# Crystals of three elements: minimum direct gap and effective electron mass

This entry covers 6 crystals of three elements. Their minimum direct gap and effective electron mass were calculated with rev-vdW-DF2, using VASP. The geometries used here come from an earlier relaxation with r2SCAN+D3(BJ). The mean atomic mass needs no calculation. The formula fixes it.

| crystal | structure | mean atomic mass (u) | minimum direct gap (eV) | electron mass (mₑ) |
|---|---|---|---|---|
| Sn3Se5S | Cm | 87 | 0.63 | 0.32 |
| Hf3SeS5 | R3 | 86 | 1.45 | 0.57 |
| In2SeS | R3m | 85 | 0.48 | 0.10 |
| HfSnS4 | P-3m1 | 71 | 1.63 | 0.55 |
| Sn3SeS5 | R3 | 66 | 1.33 | 0.40 |
| Ga4SeS3 | Cm | 57 | 1.29 | 0.17 |

HfSnS4 has the largest minimum direct gap in the table, at 1.63 eV. In2SeS has the smallest, at 0.48 eV. Sorting by effective electron mass roughly sorts by minimum direct gap in the same direction. The match is not exact. Sn3Se5S and Ga4SeS3 do not fit the tendency. The effective electron mass is 0.32 mₑ for Sn3Se5S and 0.17 mₑ for Ga4SeS3. The minimum direct gap is 0.63 eV for Sn3Se5S and 1.29 eV for Ga4SeS3, so the minimum direct gap of Sn3Se5S is smaller.